Gap between filled and empty levels and distance to the site's neighbours across arsenic-doped crystals that contain antimony

The numbers below are calculated, not measured. They give gap between filled and empty levels and distance to the site's neighbours for 12 arsenic-doped crystals that contain antimony, from r2SCAN runs in VASP.

| crystal | crystal structure | defect | gap between filled and empty levels (eV) | mean distance to neighbours (Å) |
|---|---|---|---|---|
| In4SbP3 | P-43m | As-doped, cell of 32 atoms | 0.3 | 2.6586 |
| AlGa3Sb4 | Amm2 | As-doped, cell of 32 atoms | 0.4 | 2.5165 |
| Li3SbTe4 | P-43m | As-doped, cell of 32 atoms | 0.0 | 2.7202 |
| BaSrCa2Sb2O | I4mm | As-doped, cell of 35 atoms | 0.0 | 2.7596 |
| CdSb2O6 | P-31m | As-doped, cell of 27 atoms | 2.4 | 1.8542 |
| GaSb | zinc blende | As-doped, cell of 32 atoms | 0.1 | 2.7908 |
| PbSbS2Br | C2/m | As-doped, cell of 30 atoms | 0.0 | 2.8423 |
| InSb | zinc blende | As-doped, cell of 32 atoms | 0.0 | 2.6878 |
| GeSnSb4Te8 | – | As-doped, sheet, cell of 28 atoms | 0.0 | 2.9459 |
| Mg2InSbN4 | Pmn2_1 | As-doped, cell of 32 atoms | 1.7 | 1.8257 |
| CuSbS2 | Pnma | As-doped, cell of 32 atoms | 0.0 | 2.6626 |
| Sb4Te3Se3 | – | As-doped, sheet, cell of 20 atoms | 0.0 | 3.0388 |

There is a rough inverse trend. A larger gap between filled and empty levels mostly comes with a smaller distance to the site's neighbours. It doesn't hold for every pair. As-doped GaSb has a gap between filled and empty levels of 0.1 eV and As-doped CuSbS2 one of 0.0 eV. Still, the distance to the site's neighbours of As-doped GaSb (2.7908 Å) is larger than that of As-doped CuSbS2 (2.6626 Å). As-doped Sb4Te3Se3 has the largest distance to the site's neighbours, at 3.0388 Å. As-doped Mg2InSbN4 has the smallest, at 1.8257 Å. The mean distance to the site's neighbours is 2.9016 Å for the 3 crystals that contain tellurium. For all others it is 2.5109 Å.